The table lists the maximum gap near the Fermi level, change in volume per atom, substitution energy and distance to the site's neighbours of 12 point defects in crystals that contain sulfur. All values come from calculations with PBE in Quantum ESPRESSO.

```
crystal  crystal structure                                                                defect  max. gap near the Fermi level (eV)  change in volume (%)  substitution energy (eV)  mean distance to neighbours (Å)
GeSnTeS                R3m                                            Al-doped, cell of 28 atoms                                0.32                −1.702                      0.13                            2.375
InAgS2               I-42d                                            Mg-doped, cell of 32 atoms                                0.34                 0.689                     −1.60                            2.507
Cd2SeS                P3m1  In-doped, −2.4% biaxial strain in the (0001) plane, cell of 36 atoms                                0.52                 0.877                      0.67                            2.624
Cd6Se5S                 Cm                                            Te-doped, cell of 36 atoms                                0.53                 1.173                      0.44                            2.824
Cd4Se3S              P-43m                                            Cl-doped, cell of 32 atoms                                0.55                 2.177                      0.13                            2.878
Al2CS                  R3m    As-doped, −2% biaxial strain in the (0001) plane, cell of 28 atoms                                0.64                 1.257                      0.53                            2.361
CdS               wurtzite  P-doped, +0.75% biaxial strain in the (0001) plane, cell of 36 atoms                                0.90                 0.123                      2.35                            2.532
Cd6SeS5               P3m1                                            Bi-doped, cell of 36 atoms                                1.11                 2.275                      2.00                            2.819
Zn3Se2S               P3m1                                            Br-doped, cell of 24 atoms                                1.19                 3.294                      1.33                            2.702
Zn6SeS5               P3m1                                            Al-doped, cell of 36 atoms                                1.25                 1.512                      0.93                            2.315
ZnS               wurtzite                                            Se-doped, cell of 36 atoms                                2.01                 0.878                      0.28                            2.455
CsLiSO4               P6_3                                            Ba-doped, cell of 28 atoms                                3.73                −0.224                      1.16                            3.059
```

Knowing the distance to the site's neighbours of a crystal here says little about its substitution energy. A similar distance to the site's neighbours does not mean a similar substitution energy: Mg-doped InAgS2 has 2.507 Å and −1.60 eV, P-doped CdS has 2.532 Å and 2.35 eV. The distance to the site's neighbours ranges from 2.315 Å for Al-doped Zn6SeS5 to 3.059 Å for Ba-doped CsLiSO4. These energies describe neutral defects. The pure elements serve as the source and sink for exchanged atoms.